**Comparing crystals of space group R-3m that contain fluorine by minimum optical phonon frequency and elastic constant C11**

Using SevenNet 0.13.0 and SevenNet-0, we calculated the minimum optical phonon frequency and elastic constant C11 for 9 crystals of space group R-3m that contain fluorine, and the table shows the results.

| crystal | min. optical phonon at Γ (cm⁻¹) | C11 (GPa) |
|---|---|---|
| CuAsF4 | -262 | 132.23 |
| ScCuF4 | -42 | 120.41 |
| ScAuF4 | 49 | 92.95 |
| ScHgF4 | 51 | 91.91 |
| GaCuF4 | -71 | 88.61 |
| BaPbI2F2 | -110 | 49.11 |
| RbIF2 | 51 | 15.07 |
| NaIF2 | -67 | 11.02 |
| KIF2 | 41 | 9.63 |

- Of all the crystals here, CuAsF4 has the highest elastic constant C11 (132.23 GPa) and KIF2 the lowest (9.63 GPa).
- In this set, the elastic constant C11 does not follow the minimum optical phonon frequency in any obvious way.
- The 4 crystals that contain iodine have a mean elastic constant C11 of 21.21 GPa, compared with 105.22 GPa for the rest.
- Swap one element for the next one down its group and the elastic constant C11 changes, but not always in the same direction: NaIF2 11.02 GPa, KIF2 9.63 GPa, RbIF2 15.07 GPa.

A quick word on reading the table: a negative number in the phonon frequency column stands for an imaginary frequency. That means the structure is not stable in the form shown here.